**Calculated band gap and volume per atom of crystals that contain beryllium**

Calculations with SCAN+rVV10 in VASP give the band gap and volume per atom of the 8 crystals that contain beryllium collected in the table. The mean atomic mass follows from the formula of each crystal and is not among the calculated results.

| crystal | structure | band gap (eV) | volume per atom (Å³) | mean atomic mass (u) |
|---|---|---|---|---|
| BeSnAs2 | I-42d | 0.8 | 22.000 | 69.4 |
| BeTe | P-3m1 | 2.2 | 23.635 | 68.3 |
| HfBe2 | P6/mmm | 0.0 | 12.832 | 65.5 |
| Be2TeSe | I-42d | 2.5 | 19.567 | 56.1 |
| BeSnP2 | I-42d | 1.1 | 19.697 | 47.4 |
| BeSe | P-3m1 | 3.4 | 18.469 | 44.0 |
| Be2SeS | P-4m2 | 2.9 | 15.622 | 32.3 |
| BeS | P-3m1 | 4.0 | 15.748 | 20.5 |

No crystal in the table exceeds BeS in band gap, which reaches 4.0 eV there, and none falls below HfBe2, at 0.0 eV. There is a tendency for mean atomic mass and band gap to run in opposite directions: a higher mean atomic mass generally comes with a smaller band gap. The tendency has exceptions. One is BeSnAs2, which has a higher mean atomic mass than HfBe2 (69.4 u against 65.5 u) but a band gap of 0.8 eV, larger than the 0.0 eV of HfBe2. In the series BeS 4.0 eV, BeSe 3.4 eV, BeTe 2.2 eV, only one element changes, moving down its group, and the band gap falls at each step.